### Crystals of 5 elements, formation energy, band gap and mean nearest-neighbour distance from calculation

For 16 crystals of 5 elements, formation energy, band gap and mean nearest-neighbour distance were computed at the PBEsol level using CP2K and are summarized in the table.

```
crystal,structure,formation energy (eV/atom),band gap (eV),mean nearest-neighbour distance (Å)
Sr3Al6In2CdSb3,P31m,-0.1801,0.00,2.82
Al2In4B2Sb3As5,Amm2,0.0499,0.00,2.39
Hf2Nb2PC2N,I4/mmm,-0.8937,0.00,2.25
Zn3Hg3TeSe3S2,P31m,-0.3821,0.00,2.47
Ti2NiPtSi2Ge2,Pm,-0.4701,0.00,2.47
AlGaCu2Se2S2,C2,-0.6104,0.63,2.32
BaTiSnPbO6,Pm,-2.2857,2.04,2.10
Cd2SiGeAs3P,P1,-0.0817,0.26,2.40
BaLi2MgP2O8,P-3m1,-2.5747,4.80,1.73
Sc2AlGaS5O,Cm,-1.6259,0.65,2.25
ScTaNbAlO8,Cm,-3.0664,3.28,1.90
SrCaZrTiO6,F-43m,-3.2576,2.38,2.13
CoNi2PdSi2Ge2,Pm,-0.4299,0.00,2.32
Al8In2SbAs4P5,Cm,-0.3898,0.72,2.44
TiSn3Te2Se2S4,C2/m,-0.4611,0.00,2.60
KBaNbSnO6,F-43m,-2.3920,2.66,2.19
```

Crystals with a larger mean nearest-neighbour distance tend to have a smaller band gap. Al8In2SbAs4P5 deviates from this trend: its mean nearest-neighbour distance (2.44 Å) exceeds that of Hf2Nb2PC2N (2.25 Å), yet its band gap (0.72 eV) is larger than that of Hf2Nb2PC2N (0.00 eV).

The band gaps reported here, obtained with PBEsol, are likely smaller than measured values.